### Minimum optical phonon frequency and lattice parameter a for crystals with the antifluorite structure

The table below covers 10 crystals with the antifluorite structure. For each one it gives the minimum optical phonon frequency and lattice parameter a as I computed them with LDA in GPAW.

```
crystal  min. optical phonon at Γ (cm⁻¹)   a (Å)
Ag2Sn                              99.44  6.3189
In2Au                             123.02  6.4515
K2S                               135.14  7.1720
Mg2Pb                             178.63  6.7360
Na2S                              197.63  6.3862
Mg2Ge                             221.58  6.2899
Al2Pt                             241.90  5.8585
Al2Ir                             249.77  5.8080
Al2Rh                             255.20  5.7823
Li2S                              350.92  5.6015
```

The lattice parameter a ranges from 5.6015 Å for Li2S up to 7.1720 Å for K2S. In general, the lattice parameter a goes down as the minimum optical phonon frequency goes up. Where the minimum optical phonon frequency is higher, the lattice parameter a tends to be smaller. It doesn't hold for every pair. For Mg2Pb I get a minimum optical phonon frequency of 178.63 cm⁻¹ and a lattice parameter a of 6.7360 Å, for Ag2Sn a minimum optical phonon frequency of 99.44 cm⁻¹ and a lattice parameter a of 6.3189 Å, so Mg2Pb has the higher minimum optical phonon frequency but its lattice parameter a is larger.